Calculated density, formation energy and lattice parameter a of crystals with the fluorite structure that contain oxygen

For 9 crystals with the fluorite structure that contain oxygen, the density, formation energy and lattice parameter a were calculated with SevenNet-l3i5 using SevenNet. The results are tabulated below.

| crystal | density (g/cm³) | formation energy (eV/atom) | a (Å) |
|---|---|---|---|
| ThO2 | 9.88 | −3.8962 | 5.62 |
| HfO2 | 10.69 | −3.4705 | 5.08 |
| TiO2 | 4.68 | −2.7567 | 4.84 |
| SnO2 | 7.36 | −1.3954 | 5.14 |
| ZrO2 | 6.00 | −3.2785 | 5.15 |
| GeO2 | 6.07 | −1.0013 | 4.86 |
| CO2 | 3.31 | 2.0652 | 4.45 |
| SiO2 | 4.15 | −1.5323 | 4.58 |
| SbO2 | 6.90 | −0.9878 | 5.29 |

The density mostly rose with the lattice parameter a across the table. SbO2 and HfO2 went against this tendency. SbO2 had the larger lattice parameter a (5.29 Å against 5.08 Å), yet its density (6.90 g/cm³) was lower than that of HfO2 (10.69 g/cm³). The lattice parameter a was largest for ThO2, with 5.62 Å, and smallest for CO2, with 4.45 Å. Down one group of the periodic table, the lattice parameter a rose steadily: CO2 4.45 Å, SiO2 4.58 Å, GeO2 4.86 Å, SnO2 5.14 Å.